**Crystals of space group R3m: calculated effective hole masses**

For 17 crystals of space group R3m, the effective hole masses were calculated in GPAW 26.7.0 at the r2SCAN level and are listed below. The column for mean atomic mass follows from each formula and is not an output of the calculations. Some of these crystals exist only on paper, and calculations like these do not tell which ones can be made.

| crystal | mean atomic mass (u) | hole mass (mₑ) |
|---|---|---|
| CdSnTe2 | 122 | 0.4 |
| MgPbTeSe | 110 | 0.3 |
| Tl3AsO3 | 105 | 1.0 |
| CsLuBr2Cl2 | 90 | 1.9 |
| NaAgBrCl | 62 | 1.3 |
| CaZrHfPbO6 | 61 | 1.6 |
| K2SeBr3Cl3 | 56 | 1.9 |
| ZnAlPSe | 51 | 0.3 |
| AlGa3AsP3 | 50 | 0.2 |
| CsRbBr2O6 | 47 | 2.1 |
| Ca2ZrHfO6 | 45 | 1.5 |
| KS3Br | 43 | 3.0 |
| GaAlP2 | 40 | 0.3 |
| InBN2 | 38 | 0.4 |
| ZnSiN2 | 30 | 0.7 |
| KNO3 | 20 | 3.5 |
| B2PN | 17 | 0.3 |

No clear relation between mean atomic mass and effective hole mass shows up in this table. At the top of the effective hole mass range sits KNO3 with 3.5 mₑ. At the bottom is AlGa3AsP3 with 0.2 mₑ.